This table lists the maximum zone-centre phonon frequency without LO shift, mean nearest-neighbour distance and minimum optical phonon frequency of 17 crystals that contain bismuth. All values were calculated with MACE-MPA-0 in MACE 0.3.16.

```
crystal      structure  max. phonon at Γ, no LO shift (cm⁻¹)  mean nearest-neighbour distance (Å)  min. optical phonon at Γ (cm⁻¹)
BaMnPbBi          Imm2                                   139                               3.1607                            11.82
SrBi2O6          P-31m                                   578                               2.2015                            79.52
Mn2BiSbO6           R3                                   482                               2.0489                            59.60
Al4BiSbP2         Pmm2                                   364                               2.4891                            55.47
BiSbO4           P-4m2                                   522                               2.2036                          -139.76
LuGa2BiO6       P4/mmm                                   752                               2.0745                          -202.96
TiRuBi2O6         C2/m                                   558                               2.0490                          -213.85
Pb2BiPO6        P4/mmm                                   995                               2.0910                          -574.64
Pb4Bi2O         I4/mmm                                    82                               2.8065                          -141.36
NiPdBi2          P-3m1                                   161                               2.7487                            77.40
NbPb2BiO6         Pmm2                                   813                               2.0952                          -118.38
GdBi2ClO4       P4/mmm                                   511                               2.4254                            54.63
Zn3BiP            Pmm2                                   260                               2.5495                            20.00
BaSrInBiSe6      F-43m                                   196                               2.9102                           -75.99
TaGe2BiO6         Amm2                                   755                               1.9506                            58.93
Li2BiPO6            R3                                   657                               1.8491                           107.76
InAgBi2          P-6m2                                   126                               3.0017                            33.26
```

The largest mean nearest-neighbour distance here is that of BaMnPbBi, 3.1607 Å, and the smallest is that of Li2BiPO6, 1.8491 Å. Across the table, a higher maximum zone-centre phonon frequency without LO shift tends to go with a smaller mean nearest-neighbour distance. Compare SrBi2O6 with Mn2BiSbO6. Although SrBi2O6 has the higher maximum zone-centre phonon frequency without LO shift (578 cm⁻¹, against 482 cm⁻¹), its mean nearest-neighbour distance of 2.2015 Å is larger than the 2.0489 Å of Mn2BiSbO6. The same happens for Pb2BiPO6 and Li2BiPO6. Although Pb2BiPO6 has a higher maximum zone-centre phonon frequency without LO shift (995 cm⁻¹, against 657 cm⁻¹ for Li2BiPO6), its mean nearest-neighbour distance is larger, at 2.0910 Å compared with 1.8491 Å. Negative entries in the phonon frequency table are how we record imaginary frequencies. An imaginary frequency means the structure is not stable in this form.